# Results for films with (100) faces: ionisation energy and band gap

The ionisation energy and band gap of 13 films with (100) faces are listed below. They were computed with GPAW 26.7.0, using HSE06@PBE. These calculations start from structures relaxed with PBEsol.

```
crystal,crystal structure,film,ionisation energy (eV),band gap (eV)
GeO2(100),rutile,4.4 Å,9.98,4.335
HfO2(100),rutile,12.0 Å,8.95,5.930
CsSrBr3(100),Pnma,12.6 Å,7.50,5.307
PbCl2(100),Pnma,11.3 Å,6.51,3.868
Al2InAsP2(100),Imm2,4.0 Å,6.12,2.733
Al5As3P2(100),Imm2,7.9 Å,5.96,1.947
AlGa2As3(100),Imm2,4.0 Å,5.76,2.388
Zn5Te4Se(100),I-4,9.5 Å,5.75,2.169
K2PtH4(100),I4/mmm,5.7 Å,5.72,4.235
Al2BSbAs2(100),Imm2,7.8 Å,5.60,1.379
BaHCl(100),–,"9 Å, Ba at the surface",5.57,4.626
Al3Sb2P(100),Imm2,10.5 Å,5.46,1.237
Ga2AsP(100),P-4m2,17.7 Å,5.42,1.553
```

The ionisation energy ranges from 5.42 eV for Ga2AsP(100) to 9.98 eV for GeO2(100). Crystals with a larger band gap mostly have a higher ionisation energy as well. There are exceptions. BaHCl(100) and Al5As3P2(100) go against this tendency. The band gap of BaHCl(100) is larger, 4.626 eV against 1.947 eV. Yet its ionisation energy is lower, 5.57 eV against 5.96 eV.